Computed minimum direct gap and mean nearest-neighbour distance in crystals that contain magnesium

Here you find 16 crystals that contain magnesium with their minimum direct gap and mean nearest-neighbour distance, all calculated with r2SCAN-L using VASP.

| crystal | structure | minimum direct gap (eV) | mean nearest-neighbour distance (Å) |
|---|---|---|---|
| MgSe | R3m | 3.182 | 2.562 |
| Mg2SeS | R-3m | 3.201 | 2.637 |
| MgTe | R3m | 3.016 | 2.785 |
| MgTiN2 | P3m1 | 1.895 | 2.020 |
| MgS | P6_3mc | 3.959 | 2.435 |
| MgCdS2 | P-3m1 | 1.840 | 2.658 |
| Mg4CdSe3S2 | I-4m2 | 2.450 | 2.506 |
| Mg2AlCuS4 | I-42m | 2.452 | 2.310 |
| Ca2MgSe3 | Cc | 3.377 | 2.654 |
| MgHgS2 | I-42d | 1.502 | 2.472 |
| MgS | wurtzite | 3.974 | 2.434 |
| MgS | R3m | 3.970 | 2.434 |
| MgCdSe2 | P-3m1 | 1.182 | 2.787 |
| Ca2MgTe3 | Cc | 3.130 | 2.875 |
| MgS | NiAs type | 4.306 | 2.589 |
| Mg2InCuS4 | I-42m | 1.365 | 2.380 |

Among these crystals, knowing the mean nearest-neighbour distance tells me little about the minimum direct gap. A similar mean nearest-neighbour distance does not guarantee a similar minimum direct gap. For MgTe I get 2.785 Å and 3.016 eV, for MgCdSe2 2.787 Å and 1.182 eV.

Along MgS (R3m) 2.434 Å, MgSe 2.562 Å, MgTe 2.785 Å only one element is replaced, each time by the next one down the same group, and the mean nearest-neighbour distance goes up every time. No crystal in the table has a mean nearest-neighbour distance above that of Ca2MgTe3 (2.875 Å) or below that of MgTiN2 (2.020 Å).